For this exercise I calculated the product of resistivity and mean free path and c-axis Drude plasma energy of 6 crystals of space group R-3m with PBE, running VASP, and collected the results in the table below. For the structures themselves I relied on a prior relaxation with PBEsol. The mean atomic mass in the table is not a result of the calculations. It follows from the formula alone.

```
crystal,mean atomic mass (u),resistivity × mean free path (×10⁻¹⁶ Ω m²),c-axis Drude plasma energy (eV)
Ag2Au,138,9.0,7.8
NiRu,80,4.6,6.7
RuMo,99,4.6,7.6
CuPt,129,8.0,5.0
InAg2,110,8.6,8.3
RhRu,102,4.1,8.8
```

Of all entries, Ag2Au has the largest product of resistivity and mean free path, at 9.0 ×10⁻¹⁶ Ω m², and RhRu the smallest, at 4.1 ×10⁻¹⁶ Ω m². As a rule, where the mean atomic mass is higher, the product of resistivity and mean free path is larger too. Compare RhRu with NiRu: with mean atomic mass values of 102 u and 80 u, the mean atomic mass of RhRu is higher. Its product of resistivity and mean free path, however, is smaller, at 4.1 ×10⁻¹⁶ Ω m² against 4.6 ×10⁻¹⁶ Ω m². The 3 crystals that contain ruthenium have a mean product of resistivity and mean free path of 4.4 ×10⁻¹⁶ Ω m². For the others the mean is 8.5 ×10⁻¹⁶ Ω m².